# Comparing work function and surface energy across films with (10-11) faces

This table lists the work function and surface energy of 9 films with (10-11) faces. The values were calculated with PBE in Quantum ESPRESSO.

| crystal | crystal structure | film | work function (eV) | surface energy (J/m²) |
|---|---|---|---|---|
| Te(10-11) | P3_121 | 8.4 Å | 5.2 | 0.47 |
| Rh(10-11) | hcp | 6.2 Å | 5.0 | 2.12 |
| AgAu(10-11) | R-3m | 5.0 Å | 5.0 | 0.81 |
| Ni3S2(10-11) | R32 | 8.1 Å | 4.6 | 0.66 |
| Sn4As3(10-11) | R-3m | 3.6 Å | 4.4 | 0.49 |
| Bi(10-11) | R-3m | 15.1 Å | 4.2 | 0.30 |
| Zn(10-11) | hcp | 8.3 Å | 4.2 | 0.67 |
| AlCu(10-11) | R-3m | 9.6 Å | 4.2 | 0.93 |
| Zr(10-11) | hcp | 19.7 Å | 3.8 | 1.57 |

The surface energy does not show a clear connection to the work function here. The work function ranges from 3.8 eV for Zr(10-11) to 5.2 eV for Te(10-11).